I calculated surface energy and mean nearest-neighbour distance for 13 films with (11-20) faces with PET-OMAD-S, using UPET. The results are collected in the table below.

\begin{tabular}{lrrrr}
\hline
crystal & crystal structure & film & surface energy (J/m²) & mean nearest-neighbour distance (Å) \\
\hline
ScAgS2(11-20) & R3m & 3.7 Å & 0.447 & 2.4248 \\
CdZnS2(11-20) & P3m1 & 3.9 Å & 0.330 & 2.2990 \\
ZrTaN2(11-20) & P-6m2 & 9.2 Å & 2.581 & 2.1252 \\
AlGaO3(11-20) & R3c & 7.3 Å & 1.723 & 1.8484 \\
Cd2TeSe(11-20) & P3m1 & 6.7 Å & 0.256 & 2.6359 \\
Zn4HgTe5(11-20) & R3m & 8.7 Å & 0.254 & 2.6101 \\
AlGaSbP(11-20) & P3m1 & 6.2 Å & 0.549 & 2.4149 \\
AuPd(11-20) & R-3m & 8.5 Å & 1.605 & 2.7285 \\
LaHg2(11-20) & P6/mmm & 12.5 Å & 0.828 & 3.0543 \\
NbP(11-20) & WC type & 6.6 Å & 2.404 & 2.4718 \\
LiCuBrCl(11-20) & P3m1 & 7.8 Å & 0.098 & 2.2976 \\
Nb2C(11-20) & CdI2 type & 4.7 Å & 3.006 & 2.0890 \\
IrRu(11-20) & R-3m & 9.4 Å & 3.259 & 2.5981 \\
\hline
\end{tabular}

The largest value of mean nearest-neighbour distance in this set, 3.0543 Å, is that of LaHg2(11-20). The smallest, 1.8484 Å, is that of AlGaO3(11-20). The surface energy and the mean nearest-neighbour distance do not appear to be related in any clear way here.